The following table presents calculated values of the mean nearest-neighbour distance and formation energy for 13 crystals that contain lead. The calculations were performed in ABINIT with PBEsol. It should be kept in mind that the mean atomic mass follows from the formula and is therefore not an outcome of the calculations.

```
crystal,structure,mean nearest-neighbour distance (Å),formation energy (eV/atom),mean atomic mass (u)
Sr2TiPbO6,P4/mmm,2.14,-2.402,52.6
YTaPb2F12,C222,2.11,-3.139,57.0
PbSO3,P2_1/m,1.75,-1.360,57.5
ZrTiPb2O6,P4mm,2.04,-2.458,64.9
Zr2TiPb3O9,P3m1,2.07,-2.473,66.4
HfTiPb2O6,R3m,2.06,-2.489,73.7
Ba2HfPbO6,P4/mmm,2.25,-2.587,75.6
BeSn2PbAs4,I-4,2.44,0.063,94.2
ZnPbSeS,Pmm2,2.50,-0.424,95.9
RbPbIBrCl,Pmmm,3.15,-1.306,107.0
Pb2SO,Pmma,2.68,-0.621,115.6
SnPbSe2,R-3m,3.00,-0.493,121.0
PbSe,rock salt,3.05,-0.538,143.1
```

Of the crystals in the table, RbPbIBrCl has the largest mean nearest-neighbour distance (3.15 Å) and PbSO3 the smallest (1.75 Å). In most cases, a larger mean nearest-neighbour distance is accompanied by a higher mean atomic mass. Sr2TiPbO6 departs from this tendency: its mean nearest-neighbour distance is larger than that of ZrTiPb2O6 (2.14 Å against 2.04 Å), yet its mean atomic mass is lower (52.6 u against 64.9 u).